Table 1 gives calculated values of minimum direct gap and electronic permittivity for 8 crystals that contain zirconium. The calculations used r2SCAN and were run in the unnamed plane-wave code.

```
crystal        structure  minimum direct gap (eV)  electronic relative permittivity
ZrGePb2O6           Amm2                     3.09                              5.29
Zr2As3PS12            Pm                     1.61                              6.08
ZrHfTi2O8             Cm                     3.86                              4.50
ZrTiO4            I4_1md                     2.91                              5.72
ZrO2            P4_2/nmc                     4.71                              5.08
ZrPtSn      half-Heusler                     1.89                             15.59
Sr2ZrTiO6          Fm-3m                     2.91                              4.80
ZrHf3O8            P-42m                     5.08                              4.82
```

Crystals with a higher electronic permittivity tend to have a smaller minimum direct gap. The trend does not hold for ZrO2 relative to Sr2ZrTiO6. The electronic permittivity is higher for ZrO2 (5.08) than for Sr2ZrTiO6 (4.80). The minimum direct gap of ZrO2 (4.71 eV) is nonetheless larger than that of Sr2ZrTiO6 (2.91 eV).

Across the table, the electronic permittivity is highest for ZrPtSn and lowest for ZrHfTi2O8. The two values are 15.59 and 4.50. Sr2ZrTiO6 and ZrHf3O8 have nearly the same electronic permittivity, 4.80 and 4.82. Their minimum direct gaps differ clearly, at 2.91 eV and 5.08 eV.